The table below holds the minimum direct gaps of 17 crystals of space group C2/m that contain oxygen, obtained from PBEsol calculations performed in GPAW. The column of mean atomic mass is derived from the formula alone.

| crystal | mean atomic mass (u) | minimum direct gap (eV) |
|---|---|---|
| HfSiO4 | 45.1 | 4.8 |
| Ba2CaB2O6 | 39.3 | 4.1 |
| Zr3HfO8 | 48.3 | 3.6 |
| HfSi3O8 | 32.6 | 3.3 |
| Al2Ga2GeO8 | 30.3 | 2.9 |
| NaSc2AgO4 | 35.6 | 2.8 |
| Zr3SiO8 | 35.8 | 2.5 |
| La2YCu3O6 | 54.4 | 2.5 |
| LaTa3O9 | 63.5 | 2.4 |
| Mg2CdO3 | 34.8 | 2.3 |
| HfSi2Ge4SnO16 | 37.5 | 2.1 |
| ZnGe2O3 | 43.1 | 2.1 |
| Zr2N2O | 45.3 | 2.0 |
| AgSbO2 | 65.4 | 1.8 |
| V2O5 | 26.0 | 1.7 |
| Cs2CuAuO2 | 93.1 | 1.2 |
| Na2AlCoO4 | 24.5 | 1.1 |

No consistent trend connects the minimum direct gap with the mean atomic mass here. HfSiO4 has the largest minimum direct gap in the table at 4.8 eV, while Na2AlCoO4 has the smallest at 1.1 eV.